### Mean nearest-neighbour distance, density and isotopically pure lattice thermal conductivity at 300 K of crystals of three elements

This table brings together 9 crystals of three elements and reports their mean nearest-neighbour distance, density and isotopically pure lattice thermal conductivity at 300 K, which we compute with PET-MAD-S 1.6 in UPET. We derive the mean atomic mass from the formula rather than from the calculations.

| crystal | mean nearest-neighbour distance (Å) | density (g/cm³) | mean atomic mass (u) | lattice thermal conductivity at 300 K, single isotopes (W/(m K)) |
|---|---|---|---|---|
| Al2BP3 (I-4m2) | 2.21 | 2.50 | 26 | 60.54 |
| LaClO (P4/nmm) | 2.65 | 5.39 | 63 | 5.95 |
| CaHgF4 (P4/nmm) | 2.38 | 6.31 | 53 | 2.34 |
| GaIn3As4 (Pmm2) | 2.55 | 5.50 | 89 | 15.26 |
| AlBN2 (R3m) | 1.64 | 3.35 | 16 | 34.47 |
| Sc2AlN3 (P-3m1) | 2.15 | 4.29 | 26 | 22.83 |
| Cd6SeS5 (P3m1) | 2.55 | 4.88 | 76 | 5.77 |
| MgCd3Se4 (P-43m) | 2.61 | 5.00 | 85 | 6.01 |
| Al2BAs3 (I-4m2) | 2.31 | 4.06 | 48 | 60.08 |

Of all entries, Al2BP3 shows the highest isotopically pure lattice thermal conductivity at 300 K (60.54 W/(m K)), while CaHgF4 shows the lowest (2.34 W/(m K)). The table shows a tendency for the density to decrease as the isotopically pure lattice thermal conductivity at 300 K increases. GaIn3As4 and Cd6SeS5 run against this trend: GaIn3As4 has the higher isotopically pure lattice thermal conductivity at 300 K (15.26 W/(m K) against 5.77 W/(m K)), yet its density is higher, 5.50 g/cm³ against 4.88 g/cm³.